Table of band gaps for crystals that contain gallium

Here are band gaps for 19 crystals that contain gallium. The calculations used rSCAN and were carried out in GPAW. Before these calculations, all structures had been relaxed with r2SCAN+D3(BJ). Unlike the other columns, the mean atomic mass needs no calculation. It is fixed by the formula.

```
crystal      structure  mean atomic mass (u)  band gap (eV)
GaB5N6           P-62m                    17           4.39
GaS           P6_3/mmc                    51           1.94
Ga2SeS           P-3m1                    63           1.72
Ga2SeS             R3m                    63           1.65
GaIn3S4             Cm                    68           1.24
GaInSeS            R3m                    74           1.28
Ga7InSe7S         P3m1                    74           1.32
GaSe               R3m                    74           1.44
GaIn2Se2S2        P3m1                    74           0.00
Ga8Te3Se3S2         Pm                    78           1.06
Ga4In4Se7S        P3m1                    83           0.92
Ga2TeSe          P-6m2                    87           0.47
Ga2TeSe         P6_3mc                    87           0.88
Ga3In5Se8         P3m1                    88           0.86
GaIn3Se4            Pm                    91           0.79
GaTe          P6_3/mmc                    99           0.51
AlGaIn2Te4        P3m1                   105           0.82
GaInTe2          P-6m2                   110           0.61
Ga3In5Te8         P3m1                   113           0.59
```

The band gap ranges from 0.00 eV for GaIn2Se2S2 to 4.39 eV for GaB5N6. Where the mean atomic mass is higher, the band gap is usually smaller. Ga3In5Se8 and GaIn2Se2S2 run against this tendency. The mean atomic mass of Ga3In5Se8 is higher, at 88 u against 74 u. Yet its band gap is larger, at 0.86 eV against 0.00 eV.